**A table of mean nearest-neighbour distance and band gap for crystals of space group R3c that contain sulfur**

For 6 crystals of space group R3c that contain sulfur, we calculate the mean nearest-neighbour distance and band gap with PBE, running the calculations in VASP 6.6.1, and collect the results in the table below. We take the mean atomic mass straight from each formula rather than from the calculations.

| crystal | mean nearest-neighbour distance (Å) | band gap (eV) | mean atomic mass (u) |
|---|---|---|---|
| AgOsS3 | 2.352 | 0.00 | 79 |
| ZnSnS3 | 2.480 | 0.31 | 56 |
| TaAgS3 | 2.364 | 0.69 | 77 |
| ScGaS3 | 2.402 | 1.37 | 42 |
| K3SbS4 | 2.689 | 2.14 | 46 |
| MnGeS3 | 2.354 | 0.00 | 45 |

Crystals with a larger mean nearest-neighbour distance mostly have a larger band gap as well. With a mean nearest-neighbour distance of 2.480 Å, ZnSnS3 outranks TaAgS3 at 2.364 Å. Its band gap, however, comes out smaller: 0.31 eV for ZnSnS3 against 0.69 eV for TaAgS3.